### Density of states near the Fermi level, distance to the site's neighbours and change in volume per atom for a set of point defects in crystals that contain silver

This table lists the density of states near the Fermi level, distance to the site's neighbours and change in volume per atom of 19 point defects in crystals that contain silver, which I calculated with PBEsol in VASP.

<table>
<tr><th>crystal</th><th>crystal structure</th><th>defect</th><th>DOS within 0.4 eV of the Fermi level (states/eV per atom)</th><th>mean distance to neighbours (Å)</th><th>change in volume (%)</th></tr>
<tr><td>Ag5Pb2O6</td><td>P-31m</td><td>Au-doped, cell of 26 atoms</td><td>0.116</td><td>2.30</td><td>0.058</td></tr>
<tr><td>TaAgS3</td><td>Cmcm</td><td>P-doped, cell of 30 atoms</td><td>0.150</td><td>2.46</td><td>-0.364</td></tr>
<tr><td>InAgSe2</td><td>P3m1</td><td>Cl-doped, cell of 36 atoms</td><td>0.195</td><td>2.71</td><td>0.765</td></tr>
<tr><td>CdAg</td><td>CsCl type</td><td>12.5% Li</td><td>0.246</td><td>2.84</td><td>-0.769</td></tr>
<tr><td>Cu3Ag3Sn2</td><td>Pmm2</td><td>25% In</td><td>0.276</td><td>2.87</td><td>-0.494</td></tr>
<tr><td>Mg2Cd3Ag3</td><td>P-6m2</td><td>Ga-doped, cell of 24 atoms</td><td>0.277</td><td>2.94</td><td>-0.683</td></tr>
<tr><td>Ag</td><td>R-3m</td><td>8.33% Au</td><td>0.282</td><td>2.87</td><td>0.124</td></tr>
<tr><td>AgAu</td><td>R-3m</td><td>Cu-doped, cell of 32 atoms</td><td>0.287</td><td>2.83</td><td>-0.823</td></tr>
<tr><td>InAg9AuSn</td><td>Pm</td><td>Li-doped, cell of 24 atoms</td><td>0.288</td><td>2.89</td><td>-0.573</td></tr>
<tr><td>AlAg4</td><td>R-3m</td><td>3.57% In</td><td>0.290</td><td>2.90</td><td>1.000</td></tr>
<tr><td>AgAu3</td><td>Cu3Au type</td><td>Pd-doped, cell of 32 atoms</td><td>0.290</td><td>2.86</td><td>-0.410</td></tr>
<tr><td>In2Ag9Sn</td><td>P-3m1</td><td>16.7% Hg</td><td>0.291</td><td>2.94</td><td>-0.174</td></tr>
<tr><td>In2Cu3Ag3</td><td>Pmm2</td><td>25% Cd</td><td>0.296</td><td>2.81</td><td>-0.490</td></tr>
<tr><td>Ag3Sb</td><td>Pmmn</td><td>16.7% Pb</td><td>0.313</td><td>3.30</td><td>13.170</td></tr>
<tr><td>Li3Mg3Ag2</td><td>Amm2</td><td>Sn-doped, cell of 32 atoms</td><td>0.355</td><td>2.97</td><td>0.821</td></tr>
<tr><td>Sc2TiAgN4</td><td>P-6m2</td><td>25% C</td><td>0.367</td><td>2.19</td><td>1.928</td></tr>
<tr><td>AgIrSi2</td><td>Pmn2_1</td><td>25% Co</td><td>0.371</td><td>2.60</td><td>-2.284</td></tr>
<tr><td>Cu2AgPt</td><td>Pmm2</td><td>25% Mn</td><td>0.399</td><td>2.69</td><td>1.905</td></tr>
<tr><td>BaAg5</td><td>P6/mmm</td><td>3.33% Zn, −0.8% biaxial strain in the (0001) plane</td><td>0.435</td><td>2.77</td><td>-0.841</td></tr>
</table>

I find the largest change in volume per atom for Ag3Sb with 16.7% Pb (13.170 %) and the smallest change in volume per atom for AgIrSi2 with 25% Co (-2.284 %). The density of states near the Fermi level and the change in volume per atom appear unrelated in this set of crystals.